The mean nearest-neighbour distance, surface energy and density of states near the Fermi level shown here for 19 films that contain titanium are calculated values. Quantum ESPRESSO was used, with PBEsol as the method.

| crystal | crystal structure | film | mean nearest-neighbour distance (Å) | surface energy (J/m²) | DOS within 0.2 eV of the Fermi level (states/eV per atom) |
|---|---|---|---|---|---|
| ZrTiN2(010) | Pmmn | 8.8 Å | 2.108 | 1.52 | 0.42 |
| ZrTi2CN2(110) | I4mm | 4.4 Å | 2.079 | 1.70 | 0.46 |
| ZrTiSi4(010) | P-1 | 15.1 Å | 2.484 | 1.83 | 0.38 |
| TiNbCN(11-20) | P3m1 | 8.9 Å | 2.072 | 2.63 | 0.48 |
| Ti2O(10-10) | CdI2 type | 15.3 Å | 2.072 | 2.89 | 0.92 |
| HfTiSi2Ge2(100) | C2 | 6.5 Å | 2.602 | 1.80 | 0.59 |
| TiTaCo2Si2(100) | Pmn2_1 | 7.3 Å | 2.328 | 3.18 | 1.08 |
| ZrTi2WC4(11-20) | R-3m | 6.2 Å | 2.046 | 3.36 | 0.39 |
| HfTiCN(11-20) | R3m | 9.4 Å | 2.087 | 3.42 | 0.39 |
| Ti2N(001) | I4_1/amd | 8.8 Å | 2.041 | 2.16 | 0.56 |
| HfTiN(100) | Cmmm | 3.5 Å | 2.093 | 2.29 | 0.77 |
| TiAl(110) | P4/mmm | 8.0 Å | 2.752 | 1.84 | 1.06 |
| TiAl3(100) | I4/mmm | 7.6 Å | 2.696 | 2.00 | 0.74 |
| Ti2CN(11-20) | R-3m | 4.5 Å | 2.068 | 3.64 | 0.42 |
| Ti3MoN2(010) | Imm2 | 6.2 Å | 1.997 | 2.13 | 0.99 |
| TiPt3(111) | Cu3Au type | 13.5 Å | 2.655 | 1.99 | 0.40 |
| Ti2CO(11-20) | R-3m | 9.0 Å | 2.056 | 2.84 | 0.35 |
| TiMoSi2(010) | P2_1/m | 6.0 Å | 2.434 | 2.19 | 0.79 |
| ZrHf2Ti2N5(110) | I4/mmm | 4.4 Å | 2.127 | 1.63 | 0.51 |

The density of states near the Fermi level cannot be told from the mean nearest-neighbour distance here, since no clear relation between the two is found. HfTiCN(11-20) and HfTiN(100) are almost alike in mean nearest-neighbour distance (2.087 Å, 2.093 Å) but clearly apart in density of states near the Fermi level (0.39 states/eV per atom, 0.77 states/eV per atom).